# Calculated formation energy, density and mean nearest-neighbour distance for crystals of space group Cmcm

Below are formation energy, density and mean nearest-neighbour distance for 17 crystals of space group Cmcm. The values come from PBE calculations run in SIESTA 5.4.2. The formula alone gives the mean atomic mass. It is not an output of the calculations.

| crystal | mean atomic mass (u) | formation energy (eV/atom) | density (g/cm³) | mean nearest-neighbour distance (Å) |
|---|---|---|---|---|
| LiH2ClO | 12.1 | −1.509 | 1.78 | 1.44 |
| CaSi | 34.1 | −0.587 | 2.38 | 2.77 |
| SrMg2 | 45.4 | −0.064 | 2.38 | 3.26 |
| Na3TiF8 | 22.4 | −3.050 | 2.54 | 2.01 |
| Na3ZrF8 | 26.0 | −3.158 | 2.72 | 2.09 |
| Na2ZnGe | 46.0 | −0.156 | 3.31 | 2.79 |
| Na3HfF8 | 33.3 | −3.182 | 3.50 | 2.08 |
| ZrHfAl6 | 54.0 | −0.446 | 5.17 | 2.83 |
| KLaCrO4 | 42.0 | −2.465 | 5.23 | 2.10 |
| TlPbI3 | 158.5 | −0.909 | 6.04 | 3.31 |
| Ga2O3 | 37.5 | −1.565 | 6.39 | 1.99 |
| SrPb | 147.4 | −0.621 | 6.54 | 3.33 |
| ZnIn2Ge | 91.9 | 0.108 | 6.57 | 2.79 |
| InCd2N | 88.4 | 0.277 | 7.28 | 2.48 |
| Ti2Pd3 | 83.0 | −0.611 | 8.78 | 2.65 |
| CuAgAu2Sn2 | 133.8 | −0.042 | 11.08 | 2.76 |
| Pd3Mo2 | 102.2 | −0.042 | 11.17 | 2.75 |

Of all entries, SrPb shows the largest mean nearest-neighbour distance (3.33 Å) and LiH2ClO the smallest (1.44 Å). Sorting by mean atomic mass brings out a trend. A higher mean atomic mass generally means a larger mean nearest-neighbour distance. The tendency does not always hold. For Pd3Mo2, the mean atomic mass is higher than for SrMg2 (102.2 u against 45.4 u), and still its mean nearest-neighbour distance is smaller (2.75 Å against 3.26 Å). Down the group the mean nearest-neighbour distance shows no consistent rise or fall: Na3TiF8 2.01 Å, Na3ZrF8 2.09 Å, Na3HfF8 2.08 Å.

Volumes from PBE tend to be slightly too large, which makes densities slightly too low.